Using VASP with LDA, we computed the formation energy, volume per atom and Fermi velocity of 17 crystals of two elements. The table gives the values.

| crystal | structure | formation energy (eV/atom) | volume per atom (Å³) | mean Fermi velocity (×10⁵ m/s) |
|---|---|---|---|---|
| AgW | Cmme | 0.3038 | 15.81 | 6.13 |
| Mn3Co | Cmmm | 0.1403 | 10.18 | 2.07 |
| AuPt | CsCl type | 0.1239 | 15.77 | 4.94 |
| AlW | Cmme | 0.0814 | 15.33 | 5.00 |
| CoPd | P-3m1 | 0.0749 | 12.34 | 3.90 |
| NiW | P4/mmm | 0.0303 | 12.66 | 4.40 |
| Mn3Ge | Cu3Au type | 0.0158 | 11.27 | 1.99 |
| NbRe2 | I4/mmm | 0.0134 | 15.43 | 6.30 |
| Co2Ni | CdI2 type | 0.0046 | 10.04 | 3.22 |
| NiPt | CsCl type | -0.0076 | 12.49 | 3.22 |
| Ni2Pt | I4/mmm | -0.0174 | 11.78 | 2.73 |
| CuPd3 | I4/mmm | -0.0489 | 13.47 | 2.46 |
| MnFe3 | P-6m2 | -0.1746 | 9.68 | 3.31 |
| AlI | NiAs type | -0.2077 | 30.79 | 5.99 |
| Al3Mo | I4/mmm | -0.2649 | 14.58 | 3.16 |
| AlAs | NiAs type | -0.2853 | 17.75 | 6.73 |
| PtMo | Pmma | -0.3716 | 14.70 | 3.81 |

- In most cases, the crystals with the higher Fermi velocity also showed the larger volume per atom.
- MnFe3 and CuPd3 went against the tendency. The Fermi velocity was higher for MnFe3 (3.31 ×10⁵ m/s) than for CuPd3 (2.46 ×10⁵ m/s), while the volume per atom of MnFe3 (9.68 Å³) was smaller than that of CuPd3 (13.47 Å³).
- The Fermi velocity ranged from 1.99 ×10⁵ m/s for Mn3Ge to 6.73 ×10⁵ m/s for AlAs.

With LDA, volumes usually come out slightly too small and densities slightly too high.